We calculated the shear modulus and band gap of 9 crystals that contain scandium with vdW-DF-cx. The runs were done in SIESTA 5.4.2. The table below collects the results. The mean atomic mass column requires no calculation. The formula alone determines it.

```
crystal,structure,shear modulus (GPa),mean atomic mass (u),band gap (eV)
ScCuSe2,R-3m,10.8,66.61,0.92
LaSc3,Fm-3m,19.2,68.44,0.00
ScIn3,Cu3Au type,26.1,97.35,0.00
ScGa3,Cu3Au type,42.5,63.53,0.00
CuScO2,R-3m,45.7,35.12,2.34
MgSc6CdC2,Fm-3m,48.6,43.05,0.00
Sc3CdC,Pm-3m,52.0,51.86,0.00
ScAl3,Cu3Au type,71.0,31.48,0.00
Sc2AlInN4,P4/mmm,137.7,35.97,0.83
```

Among these crystals, the shear modulus is highest for Sc2AlInN4 (137.7 GPa). It is lowest for ScCuSe2 (10.8 GPa). We observe an inverse trend between the shear modulus and the mean atomic mass. Exceptions may occur.

The trend does not hold for ScIn3 and ScCuSe2. ScIn3 has a shear modulus of 26.1 GPa, which is higher than the 10.8 GPa of ScCuSe2. Its mean atomic mass of 97.35 u is still higher than the 66.61 u of ScCuSe2. Moving one element down its group gives ScAl3 71.0 GPa, ScGa3 42.5 GPa, ScIn3 26.1 GPa. The shear modulus decreases steadily.